Static permittivity, refractive index, formation energy and volume per atom of crystals that contain fluorine

Here are calculated values for 12 crystals that contain fluorine, covering static permittivity, refractive index, formation energy and volume per atom, obtained with r2SCAN using the unnamed plane-wave code.

```
crystal                    static relative permittivity  long-wavelength refractive index  formation energy (eV/atom)  volume per atom (Å³)
La2HSe2F (P-6m2)                                     16                             2.542                     −2.5519                 20.57
La2HS2F (P-6m2)                                      17                             2.429                     −2.6499                 18.96
RbAsF6 (R-3)                                          5                             1.403                     −2.6566                 15.03
Tl2SiF6 (Fm-3m)                                      12                             1.594                     −2.8713                 16.71
Cs2LiGaF6 (P-3m1)                                     8                             1.475                     −3.0848                 16.97
NaBF4 (Cmcm)                                          4                             1.325                     −3.1778                 11.61
Cs2YAgF6 (Fm-3m)                                     10                             1.547                     −3.2246                 19.61
Ba4I2BrClF4 (I4mm)                                    9                             1.771                     −3.4111                 27.62
CsMgF3 (cubic perovskite)                             7                             1.541                     −3.4567                 14.75
CaSiF6 (Fm-3m)                                        4                             1.335                     −3.7654                 15.22
ThCs2F6 (P-62m)                                       8                             1.554                     −3.8700                 19.37
CaF2 (Pnma)                                          11                             1.526                     −4.2105                 12.27
```

There is a general tendency for the refractive index to be higher where the volume per atom is larger, with some exceptions. One pair that goes against the trend is CaSiF6 and CaF2. The volume per atom is 15.22 Å³ for CaSiF6 and 12.27 Å³ for CaF2, while the refractive index is 1.335 and 1.526, so the refractive index of CaSiF6 is lower despite its larger volume per atom. Looking at the volume per atom, the extremes are Ba4I2BrClF4 at 27.62 Å³ and NaBF4 at 11.61 Å³.